## A look at crystals of three elements through their Fermi velocity, density and formation energy

For 10 crystals of three elements, we calculated the Fermi velocity, density and formation energy with PBEsol, using VASP 6.6.1. The results are collected in the table that follows. Only the mean atomic mass does not come from the calculations, since it is determined by the formula.

```
crystal,structure,mean Fermi velocity (×10⁵ m/s),density (g/cm³),formation energy (eV/atom),mean atomic mass (u)
TiNi2Cu,R3m,2.232,7.993,0.03,57.2
AlCo2Rh,Immm,2.396,8.608,-0.29,61.9
VCdSb2,R3m,2.756,6.433,0.40,101.7
LiVO2,R-3m,2.887,4.546,-2.34,22.5
ZrTi2O,Cmmm,2.939,5.845,-1.54,50.7
NbAlCu2,Heusler,2.966,7.438,-0.07,61.7
NbOF2,P4/mmm,4.406,3.852,-2.81,36.7
InPt2Ir,P4/mmm,4.739,18.469,-0.17,174.3
CuSnSb2,Heusler,9.320,7.788,0.32,106.4
InAuSn,half-Heusler,10.864,9.943,-0.21,143.5
```

- Of all the crystals in the table, InPt2Ir has the highest density, at 18.469 g/cm³, and NbOF2 has the lowest, at 3.852 g/cm³.
- The density and the mean atomic mass are broadly linked, in that crystals with a higher density mostly show a higher mean atomic mass.
- One exception is TiNi2Cu. Its density of 7.993 g/cm³ is higher than the 6.433 g/cm³ of VCdSb2, but its mean atomic mass, at 57.2 u, is lower than that of VCdSb2, at 101.7 u.
- Why is VCdSb2 less dense than TiNi2Cu despite its heavier atoms? The difference in volume per atom, 26.255 Å³ against 11.883 Å³, accounts for it fully.
- Another case of this kind involves AlCo2Rh and CuSnSb2. With a higher density of 8.608 g/cm³ against 7.788 g/cm³ for CuSnSb2, AlCo2Rh might be expected to follow the tendency, yet its mean atomic mass of 61.9 u is lower than the 106.4 u found for CuSnSb2.
- The atoms of CuSnSb2 are heavier than those of AlCo2Rh, yet CuSnSb2 is still the less dense crystal. This is because its atoms are more spread out, with a volume per atom of 22.697 Å³ against 11.948 Å³.
- Of the crystals in the table, 3 contain oxygen. Their mean density is 4.748 g/cm³, against 9.525 g/cm³ for the others.